### Point defects in crystals that contain titanium and their substitution energy and density of states near the Fermi level

The table holds 16 point defects in crystals that contain titanium. It lists their substitution energy and density of states near the Fermi level. The unnamed code was used to compute these with PBEsol.

```json
[
  {"crystal": "Sr2TiFeO6", "crystal structure": "P4/mmm", "defect": "Pt-doped, cell of 40 atoms", "substitution energy (eV)": 8.311, "DOS within 0.4 eV of the Fermi level (states/eV per atom)": 0.2},
  {"crystal": "TiW2CN2", "crystal structure": "P-6m2", "defect": "Bi-doped, cell of 24 atoms", "substitution energy (eV)": 7.942, "DOS within 0.4 eV of the Fermi level (states/eV per atom)": 0.3},
  {"crystal": "NaTiO2", "crystal structure": "R3m", "defect": "Pb-doped, cell of 28 atoms", "substitution energy (eV)": 5.760, "DOS within 0.4 eV of the Fermi level (states/eV per atom)": 0.4},
  {"crystal": "Zr2HfTiN4", "crystal structure": "P2/m", "defect": "W-doped, cell of 32 atoms", "substitution energy (eV)": 3.451, "DOS within 0.4 eV of the Fermi level (states/eV per atom)": 0.4},
  {"crystal": "ZrTiSi4", "crystal structure": "Amm2", "defect": "Mo-doped, cell of 30 atoms", "substitution energy (eV)": 1.450, "DOS within 0.4 eV of the Fermi level (states/eV per atom)": 0.3},
  {"crystal": "ZrHfTi2N4", "crystal structure": "Pmmm", "defect": "Nb-doped, cell of 32 atoms", "substitution energy (eV)": 1.181, "DOS within 0.4 eV of the Fermi level (states/eV per atom)": 0.4},
  {"crystal": "TiPtTe2Se2", "crystal structure": "–", "defect": "Sb-doped, sheet, cell of 24 atoms", "substitution energy (eV)": 0.709, "DOS within 0.4 eV of the Fermi level (states/eV per atom)": 0.4},
  {"crystal": "Ti5Sn3", "crystal structure": "P6_3/mcm", "defect": "Bi-doped, cell of 32 atoms", "substitution energy (eV)": 0.639, "DOS within 0.4 eV of the Fermi level (states/eV per atom)": 0.9},
  {"crystal": "TiTaCN", "crystal structure": "R3m", "defect": "B-doped, cell of 28 atoms", "substitution energy (eV)": 0.576, "DOS within 0.4 eV of the Fermi level (states/eV per atom)": 0.3},
  {"crystal": "ZrHfTi2Si8", "crystal structure": "Cm", "defect": "Nb-doped, cell of 24 atoms", "substitution energy (eV)": 0.511, "DOS within 0.4 eV of the Fermi level (states/eV per atom)": 0.3},
  {"crystal": "TiAl4Mo", "crystal structure": "Amm2", "defect": "Ga-doped, cell of 36 atoms", "substitution energy (eV)": 0.004, "DOS within 0.4 eV of the Fermi level (states/eV per atom)": 0.6},
  {"crystal": "Ti3Al8W", "crystal structure": "Amm2", "defect": "Zr-doped, cell of 36 atoms", "substitution energy (eV)": -0.123, "DOS within 0.4 eV of the Fermi level (states/eV per atom)": 0.5},
  {"crystal": "TiW", "crystal structure": "Cmmm", "defect": "Mn-doped, cell of 32 atoms", "substitution energy (eV)": -0.270, "DOS within 0.4 eV of the Fermi level (states/eV per atom)": 1.2},
  {"crystal": "TiCoMo", "crystal structure": "Ima2", "defect": "Pt-doped, cell of 24 atoms", "substitution energy (eV)": -0.392, "DOS within 0.4 eV of the Fermi level (states/eV per atom)": 1.1},
  {"crystal": "TiCo3", "crystal structure": "Cu3Au type", "defect": "Ir-doped, cell of 32 atoms", "substitution energy (eV)": -0.552, "DOS within 0.4 eV of the Fermi level (states/eV per atom)": 1.3},
  {"crystal": "Li4TiNb3", "crystal structure": "R-3m", "defect": "Mn-doped, −1% biaxial strain in the (111) plane, cell of 32 atoms", "substitution energy (eV)": -2.127, "DOS within 0.4 eV of the Fermi level (states/eV per atom)": 0.6}
]
```

Pt-doped Sr2TiFeO6 has the highest substitution energy in the table, at 8.311 eV. Mn-doped Li4TiNb3 has the lowest, at -2.127 eV. Crystals with a higher density of states near the Fermi level mostly have a lower substitution energy. This is a tendency, not a strict rule.

Compare Pb-doped NaTiO2 with B-doped TiTaCN. The density of states near the Fermi level is higher for Pb-doped NaTiO2, at 0.4 states/eV per atom against 0.3 states/eV per atom. The substitution energy of Pb-doped NaTiO2, 5.760 eV, is nevertheless higher than that of B-doped TiTaCN, 0.576 eV. W-doped Zr2HfTiN4 and Nb-doped ZrHfTi2Si8 are also an exception. W-doped Zr2HfTiN4 has the higher density of states near the Fermi level, with 0.4 states/eV per atom against 0.3 states/eV per atom. Yet its substitution energy is higher, with 3.451 eV against 0.511 eV. All defects here carry no charge. The energies refer to exchange of atoms with the pure elements.